A table of density of states near the Fermi level and work function for films with (11-20) faces

The table below lists the density of states near the Fermi level and work function of 15 films with (11-20) faces. All values were calculated with vdW-DF-cx using SIESTA. Before these calculations, the structures had been relaxed with another method, PBEsol.

```
crystal	crystal structure	film	DOS within 0.2 eV of the Fermi level (states/eV per atom)	work function (eV)
NiPt(11-20)	WC type	9.4 Å	1.6	4.94
Ba2AuPtAs2(11-20)	P-6m2	8.8 Å	0.6	3.17
Al3Ni(11-20)	R-3m	5.6 Å	0.5	4.12
TiNbCN(11-20)	P3m1	4.4 Å	0.8	3.49
HfWN2(11-20)	P-6m2	7.3 Å	0.6	3.94
HfTiCN(11-20)	R3m	4.7 Å	0.4	3.25
AlAuTe2(11-20)	R3m	6.7 Å	0.3	4.68
Ti2SeS(11-20)	P-6m2	9.8 Å	0.8	3.59
TiNb4AlC2(11-20)	P-6m2	7.7 Å	0.8	3.19
ZrTiN2(11-20)	P-6m2	6.1 Å	0.6	2.99
CoNiRu(11-20)	P3m1	6.4 Å	1.5	4.24
AlCu(11-20)	WC type	6.9 Å	0.3	4.07
InAg(11-20)	WC type	9.5 Å	0.3	3.91
Ta6SiAs2P3(11-20)	–	10 Å, Si at the surface	0.5	4.19
ZrHfN2(11-20)	P-6m2	9.4 Å	0.5	3.28
```

The work function ranges from 2.99 eV for ZrTiN2(11-20) to 4.94 eV for NiPt(11-20). In this table the density of states near the Fermi level and the work function show no clear relation to each other. The 3 crystals that contain nickel have a mean work function of 4.43 eV, while the others average 3.65 eV.